Here we look at 18 crystals that contain tantalum. For each of them the table gives the minimum optical phonon frequency, density and volume per atom, calculated with PBEsol in the unnamed plane-wave code.

```
crystal     structure  min. optical phonon at Γ (cm⁻¹)  density (g/cm³)  volume per atom (Å³)
TaGaCd2P4        Pmm2                            35.62            5.420                  23.0
ZrTaTe2Se2       P2/m                            81.88            7.580                  25.0
TaVB2           P-6m2                           214.94            8.037                  13.1
TaInO4       I4_1/amd                           −73.14            8.174                  12.2
Ti2TaNbN4        Cmmm                           121.89            8.880                   9.9
TiTaNb2N4        P4mm                            93.44            9.548                  10.2
ZrTaNb2N4       P-6m2                           101.51            9.949                  10.7
TaVGe            P3m1                           121.38           10.511                  16.0
Ta2VN3            P-6                           151.44           11.997                  10.5
Ta2WMoC4         Amm2                           131.76           13.317                  10.8
Ta3MoN4         P-6m2                           155.02           13.804                  10.4
Ta3NbN2          P3m1                            65.56           13.851                  13.3
Ta2Nb       CdI2 type                            96.37           14.283                  17.6
Ta2W3C5         P-6m2                            80.68           15.163                  10.7
TaWCN            P3m1                           163.08           15.441                  10.5
TaNiIr           Pnma                            65.84           16.869                  14.2
TiTaIr2        P4/mmm                            90.16           16.872                  15.1
Ta5RuW4        P4/mmm                            45.59           17.721                  16.3
```

In this table the minimum optical phonon frequency and the density show no clear relation to each other. The density ranges from 5.420 g/cm³ for TaGaCd2P4 to 17.721 g/cm³ for Ta5RuW4. When reading the phonon frequencies in the table, keep in mind that a negative number marks an imaginary frequency. A structure with an imaginary frequency is not stable in that form.